**Volume per atom and density of crystals of space group P4/mmm**

The volume per atom and density of 8 crystals of space group P4/mmm were calculated with revPBE in the unnamed code and are gathered in the table that follows. Mean atomic masses are listed for reference. They follow from the formulas rather than from the calculations.

| crystal | mean atomic mass (u) | volume per atom (Å³) | density (g/cm³) |
|---|---|---|---|
| TiO | 31.93 | 17.27 | 3.1 |
| NaBi | 115.98 | 29.99 | 6.4 |
| Zr3TiN4 | 47.20 | 11.74 | 6.7 |
| ZnNi | 62.04 | 12.36 | 8.3 |
| TaSbSe | 127.23 | 25.09 | 8.4 |
| MnPt | 125.01 | 15.44 | 13.4 |
| FePt | 125.46 | 14.28 | 14.6 |
| NiPt | 126.89 | 13.63 | 15.5 |

At 15.5 g/cm³, the density of NiPt is the highest listed, whereas that of TiO, at 3.1 g/cm³, is the lowest. Crystals with a higher density tend to have a higher mean atomic mass as well, though the trend is not strict. Compare FePt with TaSbSe. The former has the higher density, 14.6 g/cm³ against 8.4 g/cm³, but its mean atomic mass is lower, 125.46 u against 127.23 u. Since density is mean atomic mass over volume per atom, the larger volume per atom of TaSbSe, 25.09 Å³ compared with 14.28 Å³ in FePt, outweighs its heavier atoms and makes it the less dense crystal. A mean density of 14.5 g/cm³ is found for the 3 crystals that contain platinum, compared with 6.6 g/cm³ for all other entries.